# Computed change in volume per atom and distance to the site's neighbours for point defects in crystals that contain boron

Calculations with MACE-MPA-0 in MACE have now been completed for 14 point defects in crystals that contain boron, and the table presents the resulting change in volume per atom and distance to the site's neighbours.

```json
[
  {"crystal": "ScBO3", "crystal structure": "R-3c", "defect": "16.7% N", "change in volume (%)": 3.53, "mean distance to neighbours (Å)": 1.43},
  {"crystal": "TiCrB4", "crystal structure": "P6/mmm", "defect": "25% C", "change in volume (%)": -3.58, "mean distance to neighbours (Å)": 1.68},
  {"crystal": "Th3B2C3", "crystal structure": "P2/m", "defect": "S-doped, cell of 32 atoms", "change in volume (%)": 0.49, "mean distance to neighbours (Å)": 1.79},
  {"crystal": "B6P5N", "crystal structure": "Cm", "defect": "20% S", "change in volume (%)": 0.02, "mean distance to neighbours (Å)": 1.98},
  {"crystal": "LuNi2B2C", "crystal structure": "I4/mmm", "defect": "10% Cu", "change in volume (%)": 0.61, "mean distance to neighbours (Å)": 2.14},
  {"crystal": "FeNiB2", "crystal structure": "Amm2", "defect": "Cu-doped, cell of 24 atoms", "change in volume (%)": 0.58, "mean distance to neighbours (Å)": 2.19},
  {"crystal": "BAs", "crystal structure": "wurtzite", "defect": "Te-doped, cell of 36 atoms", "change in volume (%)": 1.54, "mean distance to neighbours (Å)": 2.24},
  {"crystal": "TaFeB", "crystal structure": "P-62m", "defect": "P-doped, cell of 27 atoms", "change in volume (%)": 1.78, "mean distance to neighbours (Å)": 2.27},
  {"crystal": "TiCrB", "crystal structure": "P-62m", "defect": "16.7% Cl", "change in volume (%)": 4.73, "mean distance to neighbours (Å)": 2.38},
  {"crystal": "TaVBe2B2", "crystal structure": "P-6m2", "defect": "W-doped, cell of 24 atoms", "change in volume (%)": 0.75, "mean distance to neighbours (Å)": 2.38},
  {"crystal": "AlBAs2", "crystal structure": "Cm", "defect": "Si-doped, cell of 32 atoms", "change in volume (%)": 2.49, "mean distance to neighbours (Å)": 2.40},
  {"crystal": "TiB", "crystal structure": "Pnma", "defect": "12.5% Hf", "change in volume (%)": 3.14, "mean distance to neighbours (Å)": 2.44},
  {"crystal": "ZrTaB4", "crystal structure": "P6/mmm", "defect": "W-doped, cell of 24 atoms", "change in volume (%)": -1.79, "mean distance to neighbours (Å)": 2.51},
  {"crystal": "SiPbB2O6", "crystal structure": "R-3", "defect": "Li-doped, cell of 40 atoms", "change in volume (%)": -0.91, "mean distance to neighbours (Å)": 2.51}
]
```

The values of distance to the site's neighbours and change in volume per atom do not appear to be related in any systematic way here.